**Iron-doped crystals: change in volume per atom, substitution energy and distance to the site's neighbours**

The change in volume per atom, substitution energy and distance to the site's neighbours given here for 11 iron-doped crystals came from MACE-MPA-0 calculations run in MACE.

```
crystal,crystal structure,defect,change in volume (%),substitution energy (eV),mean distance to neighbours (Å)
GaAlN2,Pmc2_1,"Fe-doped, cell of 32 atoms",0.22,2.35,2.00
Al3Ga2InN6,P3m1,"Fe-doped, cell of 36 atoms",0.09,2.11,2.01
CoNi2Si6,Immm,"Fe-doped, cell of 36 atoms",0.13,0.54,2.32
Al4CoNi3,P4/mmm,"Fe-doped, cell of 64 atoms",-0.06,0.34,2.46
MgZnSe2,P-4m2,"Fe-doped, cell of 32 atoms",-1.23,2.61,2.48
NbNi3,Pmmn,"Fe-doped, cell of 32 atoms",-1.16,1.26,2.56
Ni4Pt4Si5Ge3,Pm,"Fe-doped, cell of 32 atoms",-0.16,0.09,2.57
ScPtSb,half-Heusler,"Fe-doped, cell of 24 atoms",-1.47,2.54,2.64
TiAlRu2,Heusler,"Fe-doped, cell of 32 atoms",-0.57,0.61,2.65
AlAgRhRu,F-43m,"Fe-doped, cell of 32 atoms",-0.03,-0.24,2.69
Nb,bcc,"Fe-doped, cell of 32 atoms",-1.42,-0.06,2.79
```

Where the change in volume per atom was larger, the distance to the site's neighbours was mostly smaller. Fe-doped AlAgRhRu and Fe-doped MgZnSe2 did not fit this. The change in volume per atom of Fe-doped AlAgRhRu was larger (−0.03 % against −1.23 %), but its distance to the site's neighbours, 2.69 Å, was larger than the 2.48 Å of Fe-doped MgZnSe2.

Of all entries, Fe-doped GaAlN2 had the largest change in volume per atom, at 0.22 %, and Fe-doped ScPtSb the smallest, at −1.47 %. The 5 crystals that contain aluminium averaged −0.07 % in change in volume per atom, while all other crystals averaged −0.89 %.

Only neutral defects were considered, and each energy assumes that atoms were exchanged with the pure elements.